# Calculated minimum direct gap and electron affinity of films with (110) faces

We report here the minimum direct gap and electron affinity of 12 films with (110) faces, as calculated at the TPSS level in VASP 6.6.1. The geometries were taken from earlier relaxations performed with r2SCAN.

```
crystal       crystal structure    film  minimum direct gap (eV)  electron affinity (eV)
SnO2(110)                rutile  10.1 Å                      1.0                     6.3
ZnO(110)            zinc blende  11.3 Å                      1.1                     4.7
H4BrN(110)                P-43m  11.2 Å                      4.1                     1.6
Na2PtH6(110)              Fm-3m   5.1 Å                      4.6                     1.8
LiInO2(110)            I4_1/amd   7.7 Å                      1.7                     3.6
AlP(110)            zinc blende  17.4 Å                      1.6                     4.5
Cd2TeSe(110)             Pmn2_1   8.0 Å                      1.2                     4.3
ZnF2(110)                rutile  10.2 Å                      3.4                     4.7
InN(110)            zinc blende  16.1 Å                      0.3                     4.8
InSb(110)           zinc blende   9.4 Å                      0.9                     3.8
NaI(110)              rock salt  11.3 Å                      3.5                     2.1
ZnSe(110)           zinc blende  12.0 Å                      1.9                     3.8
```

The largest minimum direct gap in the table is that of Na2PtH6(110) (4.6 eV), and the smallest is that of InN(110) (0.3 eV). Broadly speaking, the minimum direct gap and the electron affinity move in opposite directions: where the former is larger, the latter is usually smaller. ZnF2(110) and InSb(110) depart from this pattern: with 3.4 eV against 0.9 eV, ZnF2(110) has the larger minimum direct gap, yet its electron affinity of 4.7 eV is larger than the 3.8 eV found for InSb(110). Crystals that contain indium, of which there are 3, show a mean minimum direct gap of 1.0 eV, against 2.5 eV for the rest of the table.